Using MACE at the MACE-MPA-0+D3(BJ) level, we have calculated the density, formation energy and volume per atom of 12 crystals that contain antimony. The results are collected in the table below. The synthesisability of all these crystals cannot be assessed from such calculations, and certain of them are known only as hypothetical structures.

```
crystal             density (g/cm³)  formation energy (eV/atom)  volume per atom (Å³)
SbAsI6 (R3)                     5.3                      -0.635                37.596
BaCaSb4O12 (P-31m)              5.4                      -2.167                14.747
Ga4In3Sb4As3 (R3m)              5.5                      -0.125                28.681
BiSbTe3 (R3m)                   7.2                      -0.198                32.729
Ga3SbP2 (Imm2)                  4.8                      -0.294                22.679
Ga4SbAs3 (P-43m)                5.4                      -0.246                24.194
Al4GaSb5 (R3m)                  4.5                      -0.092                28.881
Al4SbAsP2 (P-42m)               3.4                      -0.373                22.590
Mn2CuSbSe4 (Cm)                 5.4                      -0.277                23.371
Sr2InSbO6 (P4/mmm)              6.1                      -2.324                13.925
CaSb2O6 (P-31m)                 5.2                      -2.172                13.514
LiNbAlSbO6 (Pm)                 4.6                      -2.421                12.495
```

In broad terms, the volume per atom tends to be larger where the formation energy is higher. One exception is Ga4SbAs3 relative to SbAsI6. The formation energy is -0.246 eV/atom for Ga4SbAs3 and -0.635 eV/atom for SbAsI6, but the volume per atom of Ga4SbAs3, 24.194 Å³, is smaller than the 37.596 Å³ of SbAsI6. Of the crystals considered, SbAsI6 has the largest volume per atom, at 37.596 Å³, whereas LiNbAlSbO6 has the smallest, at 12.495 Å³.